Crystals that contain oxygen: calculated minimum direct gap and mean nearest-neighbour distance

The following table gives calculated values of minimum direct gap and mean nearest-neighbour distance for 19 crystals that contain oxygen. The calculations were carried out in VASP at the PBE level.

| crystal | minimum direct gap (eV) | mean nearest-neighbour distance (Å) |
|---|---|---|
| ZnGaTlO4 (R3m) | 0.33 | 2.027 |
| Bi4PClO4 (C2/m) | 0.46 | 2.405 |
| Li2Mg2Pb2O5 (P-3m1) | 0.69 | 2.226 |
| Zn2Ga2CdGeO8 (Cm) | 0.69 | 1.970 |
| GaBiO4 (P3_121) | 1.03 | 1.892 |
| CeSO (half-Heusler) | 1.18 | 2.643 |
| ZrTa2HgO8 (Cm) | 1.74 | 1.988 |
| HfAl2PbO6 (P-3m1) | 1.75 | 1.943 |
| Lu4Se3O3 (Cm) | 1.77 | 2.311 |
| Zn2Al2GaInO8 (Pm) | 1.82 | 1.945 |
| HfPbO3 (Pnma) | 2.72 | 2.196 |
| Ca2ScTaO6 (Amm2) | 2.80 | 2.037 |
| Ca2TiSnO6 (Amm2) | 3.26 | 2.009 |
| NaLaHf2O6 (Cmmm) | 3.37 | 2.177 |
| BaCaYSbO6 (F-43m) | 3.40 | 2.215 |
| LaNbAl2O7 (Cmcm) | 3.41 | 1.900 |
| LiScAs2O7 (C2) | 3.55 | 1.775 |
| BaSr2Hf3O9 (P-3m1) | 3.91 | 2.242 |
| CaO (rock salt) | 4.02 | 2.420 |

Within the table, CeSO has the largest mean nearest-neighbour distance, at 2.643 Å, while LiScAs2O7 has the smallest, at 1.775 Å. Comparing the mean nearest-neighbour distance with the minimum direct gap, we find no consistent pattern in these data.